This entry covers 8 single layers. Their electron affinity, ionisation energy and band gap come from HSE06+D3(BJ) calculations run in VASP 6.6.1. Before these calculations, all structures had been relaxed with PBE.

\begin{tabular}{lrrr}
\hline
crystal & electron affinity (eV) & ionisation energy (eV) & band gap (eV) \\
\hline
GeSnO4 & 5.25 & 9.687 & 4.433 \\
CdSnCl6 & 4.68 & 8.984 & 4.308 \\
LiCuBr2 & 2.71 & 6.765 & 4.060 \\
CdGeCl6 & 4.85 & 8.763 & 3.916 \\
BiI3 & 3.94 & 7.221 & 3.284 \\
Ga2TeSe & 3.57 & 5.736 & 2.168 \\
GaGeTe & 3.99 & 5.355 & 1.367 \\
GeSnSe4 & 5.45 & 6.346 & 0.893 \\
\hline
\end{tabular}

In general, where the ionisation energy is higher, the band gap is larger too, with some exceptions. It does not hold for CdGeCl6 and LiCuBr2. Here the crystal with the higher ionisation energy, CdGeCl6 (8.763 eV against 6.765 eV), is also the one whose band gap is smaller (3.916 eV against 4.060 eV). The largest band gap belongs to GeSnO4, and the smallest to GeSnSe4.